## The density and volume per atom of crystals that contain silicon

Using PBE in the unnamed plane-wave code, I worked out the density and volume per atom for 12 crystals that contain silicon, and these calculated values make up the table below.

| crystal | structure | density (g/cm³) | volume per atom (Å³) |
|---|---|---|---|
| SiN | CsCl type | 3.9 | 8.92 |
| ZrTaSiBiO8 | P1 | 7.3 | 12.02 |
| MgSi2N2 | P6/mmm | 2.9 | 12.58 |
| MnSi | rock salt | 4.8 | 14.22 |
| Si5Ge | P6/mmm | 3.8 | 15.59 |
| SiC2 | P6/mmm | 1.8 | 15.90 |
| Si3Ge | Pmmm | 4.0 | 16.09 |
| TaRh3Si | Pm-3m | 10.4 | 16.57 |
| ScSi5 | P4/nmm | 2.9 | 17.87 |
| SiGe2 | I4/mmm | 5.3 | 18.25 |
| Si3Bi2TeSe2 | Cm | 6.5 | 25.28 |
| Si3S2 | Im-3m | 1.4 | 35.39 |

The density ranges from 1.4 g/cm³ for Si3S2 up to 10.4 g/cm³ for TaRh3Si. In this table there is no clear relationship between the volume per atom and the density. The density of a crystal can be found by dividing its mean atomic mass by its volume per atom. If the mass is in u and the volume in Å³, the result is multiplied by 1.6605 to convert it to g/cm³.